# Table of surface energy, minimum direct gap and ionisation energy for films with (100) faces

The table lists the surface energy, minimum direct gap and ionisation energy of 13 films with (100) faces, calculated with r2SCAN in GPAW.

```
crystal          crystal structure    film  surface energy (J/m²)  minimum direct gap (eV)  ionisation energy (eV)
HfSnO4(100)                 P2_1/m  11.3 Å                  1.571                     2.77                     7.2
NaSbO3(100)                   Pnma   8.2 Å                  1.445                     1.64                     6.5
YSc2In3N6(100)                C2/m   7.0 Å                  1.261                     2.06                     4.3
SrCaTi2O6(100)               I-42m  10.8 Å                  1.104                     2.99                     6.5
HfNbO4(100)                P-42_1m   9.6 Å                  1.048                     0.62                     4.4
TiGeO4(100)                P-42_1m   6.8 Å                  1.031                     2.83                     8.4
ZrSeO(100)                  P4/nmm   7.3 Å                  1.013                     1.48                     5.4
Al2InSbAs2(100)               Imm2   8.4 Å                  0.623                     1.43                     5.2
Zn2CdS3(100)                Cmc2_1  17.8 Å                  0.466                     2.54                     6.5
Ag3PS4(100)                 Pmn2_1   3.8 Å                  0.432                     2.07                     5.4
Pb4TeSeS2(100)                C2/m  21.1 Å                  0.409                     0.97                     5.2
Mg5Te3Se2(100)                C2/m   9.2 Å                  0.349                     2.15                     5.4
Au4IN(100)                   I-4m2   7.2 Å                 -0.087                     1.37                     4.6
```

For most pairs of crystals in the table, the one with the larger minimum direct gap also has the higher ionisation energy. Compared with Pb4TeSeS2(100), YSc2In3N6(100) has a larger minimum direct gap (2.06 eV against 0.97 eV) and nevertheless a lower ionisation energy (4.3 eV against 5.2 eV).

A further exception is Mg5Te3Se2(100): its minimum direct gap of 2.15 eV is larger than that of NaSbO3(100) (1.64 eV), yet its ionisation energy of 5.4 eV is lower than that of NaSbO3(100) (6.5 eV). The minimum direct gap ranges from 0.62 eV for HfNbO4(100) to 2.99 eV for SrCaTi2O6(100).